The table lists the change in volume per atom and distance to the site's neighbours of 19 point defects in crystals that contain silicon, which we calculate with PBEsol in VASP.

```
crystal     crystal structure                                                               defect  change in volume (%)  mean distance to neighbours (Å)
HfSiO4               I4_1/amd                                                               25% Al                  1.78                           1.7414
Na2CdSiO4              C222_1                                           Ge-doped, cell of 32 atoms                  1.48                           1.7681
Si3Ge2C                  P3m1                                           Ga-doped, cell of 24 atoms                  0.22                           1.9984
Si7Ge                     R3m                                            N-doped, cell of 32 atoms                 -4.07                           2.0244
TaSiC2                   P3m1                                                              5.56% P                  2.16                           2.3006
Si                    diamond                                            P-doped, cell of 32 atoms                 -0.88                           2.3311
Si14GeC                  P3m1                                           Ga-doped, cell of 64 atoms                 -0.07                           2.3445
Na2SiO3                Cmc2_1                                                             8.33% Zn                  0.22                           2.3755
Si5Ge2                     Cm                                                               25% As                 -0.34                           2.4196
HfTiSi2                  R-3m                                           Nb-doped, cell of 32 atoms                  0.50                           2.5565
CoSi                       R3  As-doped, +1.6% biaxial strain in the (111) plane, cell of 32 atoms                  0.50                           2.5654
NbSi2                  I4/mmm                                           Re-doped, cell of 27 atoms                 -1.49                           2.6500
Nb2MoSi6                 C222                                                               25% Ta                 -0.07                           2.6724
TiSi2                    Fddd                                           Nb-doped, cell of 36 atoms                  0.38                           2.6826
PdPtSi2                P2_1/m                                                             12.5% Ag                  0.61                           2.6931
PdRuSi4                  R-3m                                                             6.25% As                  1.03                           2.7143
ZrPtSi           half-Heusler                                           Sb-doped, cell of 24 atoms                  1.91                           2.7160
Mg6SiGe2                 Immm                                                             12.5% Sb                  1.46                           2.9104
LaCeFe2Si2               P4mm                                           Sr-doped, cell of 24 atoms                  0.83                           3.1831
```

Across the table, the distance to the site's neighbours gives no clear guide to the change in volume per atom. The change in volume per atom reaches its maximum for TaSiC2 with 5.56% P (2.16 %) and its minimum for N-doped Si7Ge (-4.07 %).